Maximum shift of a host atom, defect formation energy and outward shift of the neighbours calculated for point defects in crystals that contain oxygen

The following table reports calculated maximum shift of a host atom, defect formation energy and outward shift of the neighbours for 9 point defects in crystals that contain oxygen, obtained with MACE-MPA-0 in MACE 0.3.16.

```
crystal     crystal structure                                                                defect  max. shift of a host atom (Å)  defect formation energy (eV)  mean outward shift of neighbours (Å)
CdBiClO2                    –                                   Bi vacancy, sheet, cell of 19 atoms                            2.2                          4.96                                 0.245
Mg2GeSnO6                  R3                                          Sn vacancy, cell of 39 atoms                            0.4                         10.16                                 0.204
MgZn2O3                    Cm                            Mg vacancy (site 1 of 2), cell of 23 atoms                            0.3                          7.25                                 0.196
Sr2TiRuO6              P4/mmm                            O vacancy (next to 2 Ti), cell of 29 atoms                            0.4                          3.69                                 0.121
ZrHf3O8                  Pmm2                             O vacancy (site 1 of 6), cell of 23 atoms                            0.2                          5.89                                 0.111
Mg4ZnO5                  C2/m                   O vacancy (next to 5 Mg and 1 Zn), cell of 29 atoms                            0.5                          6.67                                -0.024
Zn2AlGa3O8               R-3m                                   Al-on-Ga antisite, cell of 28 atoms                            0.1                         -2.88                                -0.062
Si2GeO6                    C2                                   Si-on-Ge antisite, cell of 36 atoms                            0.2                         -3.56                                -0.126
ZnO                      Imm2  O vacancy, −4.5% biaxial strain in the (110) plane, cell of 31 atoms                            0.4                          3.68                                -0.269
```

The largest outward shift of the neighbours in the table belongs to the Bi vacancy in CdBiClO2 (0.245 Å) and the smallest outward shift of the neighbours to the O vacancy in ZnO (-0.269 Å). In general, the defect formation energy increases with the outward shift of the neighbours, so that a larger outward shift of the neighbours mostly goes along with a higher defect formation energy. Comparing the Bi vacancy in CdBiClO2 and the Mg vacancy in MgZn2O3 shows a deviation from this behaviour, since the Bi vacancy in CdBiClO2 combines a larger outward shift of the neighbours (0.245 Å against 0.196 Å) with a defect formation energy that is lower (4.96 eV against 7.25 eV). Another deviation is found when the O vacancy in Sr2TiRuO6 is compared with the O vacancy in Mg4ZnO5. The larger outward shift of the neighbours belongs to the O vacancy in Sr2TiRuO6 (0.121 Å, compared with -0.024 Å for the O vacancy in Mg4ZnO5), but the defect formation energy of the O vacancy in Sr2TiRuO6, 3.69 eV, is lower than that of the O vacancy in Mg4ZnO5, 6.67 eV. A mean outward shift of the neighbours of -0.040 Å is found for the 4 crystals that contain zinc, and one of 0.111 Å for all others.

The defects are neutral, and their energies refer to atoms exchanged with the pure elements.